Computed volume per atom and formation energy for a set of crystals of space group Im-3m that contain cadmium

The table below gives the volume per atom and formation energy of 9 crystals of space group Im-3m that contain cadmium, as calculated with PBEsol in VASP 6.6.1. The column of mean atomic mass is derived from the chemical formulae rather than from the calculations.

```
crystal       volume per atom (Å³)  formation energy (eV/atom)  mean atomic mass (u)
Cs4CdPb3Br12                 38.54                      −1.393                 111.2
Cs4Cd3PbBr12                 34.69                      −1.386                 101.7
Y4CdHg3                      24.73                      −0.554                 133.7
Y4Cd3Hg                      24.93                      −0.435                 111.7
Ca3Cd8                       24.53                      −0.252                  92.7
Mg3CdAg4                     17.79                      −0.213                  77.1
Cd7Pd3                       20.40                      −0.155                 110.6
Cd7Pt3                       20.71                      −0.154                 137.2
MgCd3Ag4                     18.03                      −0.123                  99.1
```

In general, a higher formation energy is accompanied by a smaller volume per atom, though the relation is not strict. Compare Cd7Pt3 and Mg3CdAg4: the formation energy is higher for Cd7Pt3 (−0.154 eV/atom against −0.213 eV/atom), whereas the volume per atom of Cd7Pt3 is larger (20.71 Å³ against 17.79 Å³). This does not follow the tendency.